Below are 9 films with (11-20) faces. For each one the table gives the ionisation energy, minimum direct gap and electron affinity, as calculated with vdW-DF-C09 in SIESTA. For the record, PBEsol was used to relax the crystal structures before these values were calculated.

\begin{tabular}{lrrrrr}
\hline
crystal & crystal structure & film & ionisation energy (eV) & minimum direct gap (eV) & electron affinity (eV) \\
\hline
CdSnP2(11-20) & R3m & 8.3 Å & 5.05 & 0.7 & 4.485 \\
GaAs(11-20) & wurtzite & 6.0 Å & 5.30 & 1.3 & 4.435 \\
Ga3SbP2(11-20) & P3m1 & 8.0 Å & 4.86 & 1.2 & 3.989 \\
Al3Ga2AsP4(11-20) & R3m & 3.9 Å & 5.63 & 2.2 & 3.635 \\
MgZn4Se4S(11-20) & R3m & 8.0 Å & 6.01 & 2.4 & 3.587 \\
LiTaO3(11-20) & R3c & 10.3 Å & 6.84 & 3.4 & 3.421 \\
Mg3ZnO4(11-20) & R-3m & 7.5 Å & 4.39 & 1.4 & 3.005 \\
ScAlO3(11-20) & R3c & 7.6 Å & 6.64 & 3.7 & 2.928 \\
NaSnN(11-20) & P6\_3mc & 5.0 Å & 2.71 & 1.0 & 1.889 \\
\hline
\end{tabular}

Crystals with a higher ionisation energy tend to have a larger minimum direct gap as well, though there are exceptions. Counterexample: CdSnP2(11-20), ionisation energy 5.05 eV, minimum direct gap 0.7 eV, against Mg3ZnO4(11-20), ionisation energy 4.39 eV, minimum direct gap 1.4 eV. The ionisation energy is higher for CdSnP2(11-20), the minimum direct gap smaller. For minimum direct gap, the extremes are ScAlO3(11-20) (3.7 eV), with the largest value, and CdSnP2(11-20) (0.7 eV), with the smallest value. Of the crystals listed, 3 contain oxygen. Their mean minimum direct gap is 2.8 eV, while the others have a mean of 1.5 eV.